**Films that contain yttrium: ionisation energy, minimum direct gap and electron affinity**

Calculations with PBE in CP2K supply the ionisation energy, minimum direct gap and electron affinity of 6 films that contain yttrium, which the following table sets side by side. A prior relaxation with LDA fixes the crystal structures used here.

| crystal | crystal structure | film | ionisation energy (eV) | minimum direct gap (eV) | electron affinity (eV) |
|---|---|---|---|---|---|
| Na2YScF8(11-20) | – | 8 Å, Sc at the surface | 8.13 | 6.6 | 1.6 |
| YAlO3(11-20) | P3m1 | 9.9 Å | 4.63 | 3.0 | 1.7 |
| Na2YSbF8(11-20) | – | 8 Å, Sb at the surface | 6.46 | 4.8 | 1.6 |
| NaYF4(11-20) | – | 8 Å, Y at the surface | 7.35 | 6.2 | 1.1 |
| YScAl2N4(110) | – | 8 Å, Y at the surface | 1.80 | 0.3 | 1.5 |
| Na2YTlF8(11-20) | – | 8 Å, Tl at the surface | 7.71 | 3.7 | 4.1 |

Where the ionisation energy is higher, the minimum direct gap tends to be larger too. The trend does not hold for Na2YTlF8(11-20) and Na2YSbF8(11-20). The ionisation energy of Na2YTlF8(11-20) (7.71 eV) exceeds that of Na2YSbF8(11-20) (6.46 eV), while the minimum direct gap of Na2YTlF8(11-20) (3.7 eV) is smaller than the 4.8 eV of Na2YSbF8(11-20). The minimum direct gap ranges from 0.3 eV for YScAl2N4(110) up to 6.6 eV for Na2YScF8(11-20).